**Density and mean nearest-neighbour distance of crystals that contain titanium**

For 13 crystals that contain titanium, the table gives density and mean nearest-neighbour distance. The values come from LDA calculations run in CP2K 2026.2. Unlike the other columns, the mean atomic mass needs no calculation beyond the formula.

```
crystal            mean atomic mass (u)  density (g/cm³)  mean nearest-neighbour distance (Å)
TiO2 (P6_422)                      26.6             2.32                                 1.79
TiO2 (C2)                          26.6             1.86                                 1.80
MgTiO3 (C2/m)                      24.0             3.56                                 1.84
ZrTi2GeO8 (P2)                     32.3             4.64                                 1.90
TiSnO3 (P4mm)                      42.9             5.75                                 1.94
Ti2CdSnO6 (R3)                     42.3             5.82                                 1.95
MgTiO3 (Pnma)                      24.0             4.15                                 1.95
TiAlBi2O6 (Fm-3m)                  58.9             8.76                                 2.05
ZrTiC2 (C2/m)                      40.8             6.11                                 2.19
TiNiSi2 (Pmn2_1)                   40.7             5.48                                 2.37
TiCo6SiGe5 (P6mm)                  61.0             8.45                                 2.38
ZrTi2VSi4 (Pmm2)                   43.8             4.96                                 2.53
MgTiGe2Te5 (P3m1)                  95.0             6.00                                 2.77
```

The largest mean nearest-neighbour distance in the table belongs to MgTiGe2Te5, at 2.77 Å, and the smallest to TiO2 (P6_422), at 1.79 Å. On the whole, mean nearest-neighbour distance follows mean atomic mass: where the mean atomic mass is higher, the mean nearest-neighbour distance tends to be larger.

The trend does not hold for TiSnO3 and TiNiSi2. Although the mean atomic mass of TiSnO3 is higher (42.9 u versus 40.7 u), its mean nearest-neighbour distance is smaller (1.94 Å versus 2.37 Å). ZrTi2GeO8 and MgTiO3 (Pnma) are another exception. ZrTi2GeO8 has the higher mean atomic mass (32.3 u against 24.0 u), yet its mean nearest-neighbour distance is smaller, at 1.90 Å compared with 1.95 Å.